## Calculated densities for crystals that contain titanium

The following densities of 15 crystals that contain titanium were calculated with the unnamed code at the PBEsol level. The formula alone fixes the mean atomic mass, so this column is not a computed result.

| crystal | structure | mean atomic mass (u) | density (g/cm³) |
|---|---|---|---|
| TiTaW2 | Heusler | 149 | 15.4 |
| TiAlIrW | F-43m | 113 | 12.9 |
| Ti4Pt4Si3Ge | P-43m | 94 | 9.3 |
| Hf4TiN5 | I4/mmm | 83 | 12.5 |
| Ti2NiPtSi2 | Pmn2_1 | 68 | 8.2 |
| HfTiCN | R-3m | 63 | 9.7 |
| Ti2Al5Cu2Rh5 | P4mm | 62 | 7.7 |
| YbTiWO6 | P4mm | 56 | 7.3 |
| Ti6TaNb5Al12 | I4mm | 52 | 5.4 |
| TiNiSi2Ge2 | C2 | 51 | 6.0 |
| TiNb3C4 | Pm-3m | 47 | 7.2 |
| ZrTiMoN3 | I4mm | 46 | 7.4 |
| TiVSi4 | Amm2 | 35 | 4.4 |
| Ti3CuAgP6TeO24 | R3 | 28 | 3.6 |
| TiSi3O8 | R3m | 22 | 1.9 |

- The density ranges from 1.9 g/cm³ for TiSi3O8 to 15.4 g/cm³ for TiTaW2.
- As a rule, though not strictly, densities and mean atomic masses rise together in this table.
- The tendency does not hold for ZrTiMoN3 and Ti6TaNb5Al12. With a higher density (7.4 g/cm³ against 5.4 g/cm³), ZrTiMoN3 still has a lower mean atomic mass (46 u against 52 u).
- Ti6TaNb5Al12 is less dense than ZrTiMoN3 although its atoms are heavier. They take up more room, with a volume per atom of 16.099 Å³ against 10.398 Å³, and since density is mean atomic mass divided by volume per atom, this accounts for the difference.